Here you find 11 point defects in crystals that contain bismuth, each with its substitution energy and maximum gap near the Fermi level. These numbers come from r2SCAN+rVV10 calculations run in the unnamed plane-wave code.

| crystal | crystal structure | defect | substitution energy (eV) | max. gap near the Fermi level (eV) |
|---|---|---|---|---|
| Y3BiO3 | C2/m | S-doped, cell of 28 atoms | 2.676 | 0.464 |
| Bi2SeO2 | I4/mmm | Au-doped, cell of 25 atoms | 2.545 | 0.782 |
| BaBBiS4 | P-1 | Zn-doped, cell of 42 atoms | 1.827 | 1.912 |
| GeBi2Te4 | R-3m | Si-doped, cell of 28 atoms | 1.267 | 0.514 |
| Bi3SbTe6 | R3m | Ge-doped, cell of 40 atoms | 0.829 | 0.517 |
| BiAs2S4 | P1 | Ge-doped, cell of 28 atoms | 0.763 | 0.627 |
| GeBi4Te7 | P-3m1 | S-doped, cell of 36 atoms | -0.140 | 0.728 |
| Bi3SbTe5Se | Cm | Pb-doped, cell of 40 atoms | -0.296 | 0.497 |
| Bi2TeO2 | I4/mmm | Se-doped, cell of 25 atoms | -0.377 | 0.309 |
| Pt2Bi2O7 | Fd-3m | Ga-doped, cell of 44 atoms | -3.238 | 1.072 |
| BiFeO3 | R3c | Zr-doped, cell of 40 atoms | -4.578 | 1.704 |

For these crystals, the maximum gap near the Fermi level and the substitution energy appear to be unrelated. S-doped Y3BiO3 has the highest substitution energy of all entries (2.676 eV), while Zr-doped BiFeO3 has the lowest (-4.578 eV).

The defect energies are for neutral defects, with atoms exchanged with the pure elements.